**Density and volume per atom for a set of crystals of space group P4/mmm**

For 15 crystals of space group P4/mmm, the density and volume per atom were calculated with PET-OMAD-S using UPET 0.3.1. The values are given below.

```
crystal,density (g/cm³),volume per atom (Å³)
Co2NiSi3,6.824,10.6
NaLiCl2,2.152,19.4
CsLaPb2O6,8.246,15.8
YAl5N6,4.430,9.6
TiNbN2,7.028,10.0
KYZr2O6,4.986,13.5
TiZnRh2,9.727,13.6
NbAg2Rh,10.639,16.1
BeHgS2,6.726,16.9
InAu,12.984,19.9
CdPbS2,6.986,22.8
Zr2PN,6.274,15.0
Na2ICl,3.078,28.1
CsLaGe2O6,7.120,12.0
Cd4CuPt,9.602,20.4
```

No consistent tendency linking volume per atom to density can be made out from these data. The density follows from the mean atomic mass (in u) divided by the volume per atom (in Å³), multiplied by 1.6605 to convert to g/cm³. In terms of volume per atom, Na2ICl comes out on top with 28.1 Å³, and YAl5N6 at the bottom with 9.6 Å³.